**The band gap, volume per atom, density of states near the Fermi level and density of crystals that contain indium**

Using VASP 6.6.1 at the r2SCAN level, we obtain the band gap, volume per atom, density of states near the Fermi level and density for 10 crystals that contain indium. The table below summarizes them.

| crystal | structure | band gap (eV) | volume per atom (Å³) | DOS within 0.2 eV of the Fermi level (states/eV per atom) | density (g/cm³) |
|---|---|---|---|---|---|
| YIn3Te4 | I422 | 0.0 | 29.58 | 0.40 | 6.6 |
| In4SbP2N | R3m | 0.0 | 25.11 | 0.09 | 5.4 |
| InAg3 | P-6m2 | 0.0 | 18.85 | 0.24 | 9.7 |
| Al2GaInTe3Se | Immm | 0.0 | 25.25 | 0.38 | 5.8 |
| InNiSb | half-Heusler | 0.0 | 20.08 | 0.34 | 8.1 |
| Al2InBiAs2 | P3m1 | 0.0 | 27.47 | 0.11 | 5.3 |
| SrVInO4 | I4mm | 0.0 | 13.15 | 0.23 | 5.7 |
| In3Ni3Sn2 | Pm | 0.0 | 18.89 | 0.41 | 8.3 |
| In2Ni3Cu3 | Pmm2 | 0.0 | 13.19 | 0.49 | 9.4 |
| Y3InP4 | Pm-3m | 0.0 | 22.72 | 0.16 | 4.6 |

Among these crystals, InAg3 has the highest density, 9.7 g/cm³, and Y3InP4 the lowest, 4.6 g/cm³. The density of states near the Fermi level and the density largely move together: where the density of states near the Fermi level is higher, the density is usually higher too. YIn3Te4 and InAg3 depart from the trend. With a density of states near the Fermi level of 0.40 states/eV per atom, YIn3Te4 exceeds InAg3 (0.24 states/eV per atom), yet the density of YIn3Te4, 6.6 g/cm³, is lower than that of InAg3, 9.7 g/cm³. Averaged over the 3 crystals that contain nickel, the density is 8.6 g/cm³. For the rest of the table it is 6.2 g/cm³.